Calculated work function and surface energy for films that contain vanadium

The table below covers 17 films that contain vanadium. Its columns give the work function and surface energy. None of these values was measured. They come from PBEsol calculations in Quantum ESPRESSO.

| crystal | crystal structure | film | work function (eV) | surface energy (J/m²) |
|---|---|---|---|---|
| TiVO4(100) | Pmn2_1 | 5.6 Å | 4.7 | 0.274 |
| VRuO4(100) | Cmmm | 6.5 Å | 5.2 | 1.079 |
| Zr2VCN2(010) | Imm2 | 6.7 Å | 3.1 | 1.369 |
| Zr2VN3(010) | Immm | 8.9 Å | 2.7 | 1.429 |
| VInC2(10-10) | P6_3mc | 11.8 Å | 4.9 | 1.674 |
| TiVC2(110) | P4/mmm | 4.2 Å | 3.8 | 1.827 |
| Ta2VC3(010) | Immm | 4.4 Å | 3.6 | 1.883 |
| VRuSi(110) | half-Heusler | 10.0 Å | 4.2 | 2.067 |
| V3Co2RuSi3(100) | Imm2 | 3.9 Å | 4.5 | 2.113 |
| VCoNiSi3(11-20) | R3m | 7.6 Å | 4.7 | 2.272 |
| V2N3(10-10) | P-3m1 | 9.6 Å | 3.6 | 2.366 |
| VMoN2(11-20) | P-6m2 | 5.7 Å | 4.2 | 2.409 |
| VSiC2(11-20) | P3m1 | 7.8 Å | 4.4 | 2.427 |
| ScVB2(010) | P2_1/m | 7.6 Å | 3.6 | 2.906 |
| VW2(001) | Fmmm | 19.5 Å | 4.9 | 3.297 |
| NbVC(11-20) | P3m1 | 7.5 Å | 3.5 | 3.346 |
| V2C(010) | Pbcn | 5.7 Å | 3.6 | 3.725 |

There is no clear link between the work function and the surface energy here.